### The minimum direct gap and formation energy of crystals that contain bismuth

For 7 crystals that contain bismuth, the table gives the minimum direct gap and formation energy as calculated with PBE in GPAW. Only the mean atomic mass is taken directly from the formula.

| crystal | minimum direct gap (eV) | formation energy (eV/atom) | mean atomic mass (u) |
|---|---|---|---|
| Cs2TlBiI6 (Fm-3m) | 1.36 | -1.0865 | 144 |
| LiTl2Bi3Se6 (C2/m) | 0.72 | -0.5147 | 126 |
| Ba2TaBiS6 (R-3) | 1.09 | -1.2578 | 86 |
| CaMg2BiAs (P3m1) | 0.50 | -0.7159 | 75 |
| TaV2BiO10 (Pm) | 0.92 | -1.9155 | 47 |
| KTi2BiO6 (Amm2) | 2.99 | -2.4112 | 44 |
| KTi2BiO6 (P4/mmm) | 2.19 | -2.3594 | 44 |

Of the crystals listed, KTi2BiO6 (Amm2) has the largest minimum direct gap, at 2.99 eV, and CaMg2BiAs the smallest minimum direct gap, at 0.50 eV. On the whole, the minimum direct gap falls as the formation energy rises, though not in every case.

The tendency does not hold for Cs2TlBiI6 and TaV2BiO10: the formation energy of Cs2TlBiI6 is higher (-1.0865 eV/atom against -1.9155 eV/atom), but its minimum direct gap, 1.36 eV, is larger than that of TaV2BiO10, 0.92 eV. Among the crystals, 3 contain oxygen. Their mean minimum direct gap is 2.03 eV, that of the others 0.92 eV.